Calculated outward shift of the neighbours and gap between filled and empty levels of point defects in crystals that contain selenium

In this example, 12 point defects in crystals that contain selenium are compared. Their outward shift of the neighbours and gap between filled and empty levels were calculated with PBE+D3(BJ), using VASP 6.6.1.

```
crystal	crystal structure	defect	mean outward shift of neighbours (Å)	gap between filled and empty levels (eV)
Ga4TeSe2S	P3m1	Se-on-S antisite, cell of 32 atoms	0.050	0.58
ZrHfSeS3	Pm	Se-on-S antisite (site 1 of 3), cell of 24 atoms	0.034	0.49
WSeS	P-6m2	W vacancy (next to 6 S), cell of 35 atoms	0.017	0.30
Zr2HfSe4S2	P3m1	Zr vacancy (next to 3 S and 3 Se), cell of 35 atoms	0.182	0.16
Sb2TeSe2	R3m	Sb-on-Se antisite (3-fold site), cell of 35 atoms	-0.040	0.00
TiSnSeS3	P3m1	Ti-on-Sn antisite, cell of 24 atoms	-0.098	0.00
W4TeSe7	Cm	W vacancy (site 4 of 4), cell of 23 atoms	-0.065	0.00
Sn4SeS7	Pm	Sn-on-S antisite (site 5 of 7), cell of 24 atoms	0.046	0.00
Sb2TeSeS	R3m	S-on-Sb antisite (6-fold site), cell of 35 atoms	-0.017	0.00
GaIn3Te2Se2	P3m1	Ga-on-Te antisite (next to 3 In), cell of 32 atoms	-0.381	0.00
Sb3AsTe3Se3	Cm	Se vacancy (next to 3 As and 3 Sb), cell of 29 atoms	-0.051	0.00
Mo4TeSe7	Pm	Mo vacancy (site 2 of 4), cell of 23 atoms	-0.079	0.00
```

When the crystals are compared in pairs, the one with the larger gap between filled and empty levels usually also has the larger outward shift of the neighbours. The trend does not hold everywhere. Compared with the Zr vacancy in Zr2HfSe4S2, the Se-on-S antisite in ZrHfSeS3 has a larger gap between filled and empty levels (0.49 eV against 0.16 eV), but its outward shift of the neighbours is smaller (0.034 Å against 0.182 Å). Another exception is seen when the W vacancy in WSeS is compared with the Sn-on-S antisite in Sn4SeS7. Although the gap between filled and empty levels of the W vacancy in WSeS is larger (0.30 eV versus 0.00 eV), the outward shift of the neighbours of the W vacancy in WSeS is smaller, with 0.017 Å against 0.046 Å.